Below are the electron–phonon coupling constant, density of states near the Fermi level and phonon-limited resistivity at 300 K of 10 crystals of three elements. Every value was computed with r2SCAN using the unnamed code.

| crystal | electron–phonon coupling λ | DOS within 0.2 eV of the Fermi level (states/eV per atom) | resistivity from phonons at 300 K (μΩ cm) |
|---|---|---|---|
| Al3NiPt (P3m1) | 0.2 | 0.19 | 5.7 |
| HfNbC2 (P4/mmm) | 0.8 | 0.28 | 23.1 |
| NbAl5Rh4 (P4/mmm) | 0.2 | 0.29 | 11.8 |
| ZrHf3N4 (P4/mmm) | 0.9 | 0.29 | 16.6 |
| TiAl2Pt (P4/mmm) | 0.3 | 0.34 | 22.0 |
| Ti4BN3 (Pm-3m) | 0.6 | 0.34 | 26.3 |
| TiAl5Ir (P4/mmm) | 0.4 | 0.40 | 19.1 |
| V4C3O (Cmmm) | 0.6 | 0.46 | 34.7 |
| TiIrSi (P-62m) | 0.7 | 0.57 | 148.5 |
| BaRh2As2 (I4/mmm) | 0.5 | 0.67 | 38.9 |

A higher phonon-limited resistivity at 300 K tends to go with a higher density of states near the Fermi level, although not in every case. Comparing HfNbC2 and TiAl5Ir shows an exception. The phonon-limited resistivity at 300 K is higher for HfNbC2 (23.1 μΩ cm) than for TiAl5Ir (19.1 μΩ cm). The density of states near the Fermi level, however, is lower for HfNbC2 (0.28 states/eV per atom) than for TiAl5Ir (0.40 states/eV per atom). The mean density of states near the Fermi level is 0.30 states/eV per atom for the 4 crystals that contain aluminium and 0.43 states/eV per atom for all the others.